**How crystals of space group Cm compare: minimum direct gaps**

Below are calculated minimum direct gaps for 10 crystals of space group Cm. The calculations used HSE06@PBE and ran in GPAW 26.7.0. The structures themselves were not relaxed here. That was done before, with r2SCAN. One column needs no calculation. The mean atomic mass comes straight from the formula.

| crystal | minimum direct gap (eV) | mean atomic mass (u) |
|---|---|---|
| Sn4Se5S3 | 1.099 | 80.5 |
| Cd4TeSeS2 | 1.179 | 90.0 |
| Ga4InP5 | 2.263 | 54.9 |
| Cd5SnSeS5 | 2.459 | 76.7 |
| NaLiY2Se4 | 2.495 | 65.5 |
| Si2GeC5 | 2.674 | 23.6 |
| MgZn3O4 | 3.124 | 35.6 |
| Al3InN4 | 3.486 | 31.5 |
| YAlO3 | 4.147 | 32.8 |
| Ta2O5 | 5.082 | 63.1 |

At the top for minimum direct gap stands Ta2O5, with 5.082 eV. At the bottom stands Sn4Se5S3, with 1.099 eV. In most cases, the crystal with the larger minimum direct gap has the lower mean atomic mass. Ta2O5 and Si2GeC5 go against the trend. The minimum direct gap is 5.082 eV for Ta2O5 and 2.674 eV for Si2GeC5. But the mean atomic mass is 63.1 u for Ta2O5 and 23.6 u for Si2GeC5, so it is higher for Ta2O5. Group the crystals by whether they contain oxygen. The 3 that do have a mean minimum direct gap of 4.118 eV. The others have 2.236 eV.